**Calculated work function, surface energy and density of states near the Fermi level of films that contain mercury**

We calculated the work function, surface energy and density of states near the Fermi level of 8 films that contain mercury. The method was PBE, and the program was GPAW. The results are in the table.

| crystal | crystal structure | film | work function (eV) | surface energy (J/m²) | DOS within 0.2 eV of the Fermi level (states/eV per atom) |
|---|---|---|---|---|---|
| Au9HgSn2(100) | C2 | 13.2 Å | 4.6 | 0.446 | 0.300 |
| LiMgHgPd(110) | F-43m | 4.6 Å | 3.7 | 0.740 | 0.321 |
| MgHg2(110) | I4/mmm | 13.8 Å | 4.0 | 0.270 | 0.341 |
| GaHg(001) | P2_13 | 5.7 Å | 4.3 | 0.174 | 0.383 |
| NaHg(001) | Cmcm | 10.7 Å | 2.9 | 0.242 | 0.386 |
| InHg(11-20) | R-3m | 11.1 Å | 3.8 | 0.289 | 0.498 |
| Li3Hg(110) | Fm-3m | 6.9 Å | 3.4 | 0.614 | 0.553 |
| Zr4CuHg(101) | P4/mmm | 6.2 Å | 3.4 | 1.668 | 1.380 |

A larger work function generally went with a lower density of states near the Fermi level. This was a tendency, not a strict rule. Compare GaHg(001) with LiMgHgPd(110). The work function of GaHg(001) was 4.3 eV, that of LiMgHgPd(110) was 3.7 eV. The density of states near the Fermi level came to 0.383 states/eV per atom and 0.321 states/eV per atom. So the density of states near the Fermi level of GaHg(001) was higher, against the tendency. The work function ranged from 2.9 eV for NaHg(001) to 4.6 eV for Au9HgSn2(100).